## Crystals of space group P4mm that contain platinum: degree of spin polarisation near the Fermi level and lattice parameter a

For 9 crystals of space group P4mm that contain platinum we calculated the degree of spin polarisation near the Fermi level and lattice parameter a with PBE, running the unnamed code, and the results are summarised below.

```
crystal	degree of spin polarisation (%)	a (Å)
Mn2Fe2Ni5Pt	42	2.66
Co3NiPtSi5	46	2.80
TiPdPt2	1	2.81
FeCoNiPt	63	2.89
Fe2Co2Ni3Pt	51	3.63
Mn3Co3Pt2	35	3.79
Hf2Co3Pt3B2	41	3.82
Fe2Co2Au3Pt	51	3.91
Mn2Pt3Ir3B2	30	4.15
```

The largest lattice parameter a belongs to Mn2Pt3Ir3B2 (4.15 Å), the smallest lattice parameter a to Mn2Fe2Ni5Pt (2.66 Å). We see no obvious link between lattice parameter a and degree of spin polarisation near the Fermi level in this set. Although their lattice parameters a are close, at 2.80 Å for Co3NiPtSi5 and 2.81 Å for TiPdPt2, the degrees of spin polarisation near the Fermi level differ clearly: 46 % against 1 %.